Formation energy and lattice parameter a of crystals of space group P312 that contain tungsten

Here are 7 crystals of space group P312 that contain tungsten with their formation energy and lattice parameter a. The values were calculated with PBE, using VASP 6.6.1.

```
crystal    formation energy (eV/atom)  a (Å)
CrAl10W                       -0.1313  4.873
TiAl10W                       -0.1726  4.942
TaAl10W                       -0.1725  4.950
Al7Rh3WMo                     -0.3730  4.950
NbAl10W                       -0.1963  4.951
Al7Ir3WMo                     -0.3450  4.956
NbAl7Rh3W                     -0.3818  4.957
```

The formation energy and the lattice parameter a mostly move in opposite directions here, with a higher formation energy usually meaning a smaller lattice parameter a. The tendency does not hold for NbAl10W and Al7Rh3WMo. Although NbAl10W has a higher formation energy (-0.1963 eV/atom against -0.3730 eV/atom), its lattice parameter a (4.951 Å) is larger than that of Al7Rh3WMo (4.950 Å). Of the crystals in the table, NbAl7Rh3W has the largest lattice parameter a (4.957 Å) and CrAl10W the smallest lattice parameter a (4.873 Å). One caution: a calculation of this kind does not show that a crystal can be made. Some of the ones here exist only on paper.